### Debye temperature and elastic constant C11 of crystals that contain platinum

The table below lists the Debye temperature and elastic constant C11 of 12 crystals that contain platinum. All values were calculated with SevenNet-l3i5 in SevenNet 0.13.0.

| crystal | structure | elastic Debye temperature (K) | C11 (GPa) |
|---|---|---|---|
| Mn3Pt | Cu3Au type | 379 | 320.4 |
| Ni3Pt | Cu3Au type | 357 | 279.5 |
| Al5Ni2Cu2Pt | P3m1 | 326 | 191.0 |
| CoNiPt | P3m1 | 311 | 265.9 |
| Al3CoNiPt | P4mm | 305 | 211.9 |
| Fe2Pd3Pt3 | P4mm | 301 | 303.2 |
| Al3CuPt | P-3m1 | 285 | 163.2 |
| NiPtRu2Si8 | R3m | 236 | 166.7 |
| ScPtSb | half-Heusler | 236 | 145.0 |
| HfPtSi | half-Heusler | 216 | 187.0 |
| CoPt2W2Si4 | P3m1 | 203 | 199.3 |
| LiPtSi | half-Heusler | 162 | 120.2 |

- Mn3Pt has the highest Debye temperature in the table (379 K), while the lowest Debye temperature belongs to LiPtSi (162 K).
- As a rough trend, the Debye temperature is higher for crystals whose elastic constant C11 is higher.
- CoPt2W2Si4 and Al3CuPt go against this tendency. CoPt2W2Si4 has the higher elastic constant C11 of the two (199.3 GPa against 163.2 GPa), but its Debye temperature (203 K) is lower than that of Al3CuPt (285 K).
- Fe2Pd3Pt3 and Al5Ni2Cu2Pt also go against the tendency. Although Fe2Pd3Pt3 has a higher elastic constant C11 than Al5Ni2Cu2Pt, at 303.2 GPa versus 191.0 GPa, the Debye temperature of Fe2Pd3Pt3 is lower, with 301 K against 326 K for Al5Ni2Cu2Pt.
- For the crystals that contain silicon, 4 in total, the mean Debye temperature is 204 K. For the rest it is 312 K.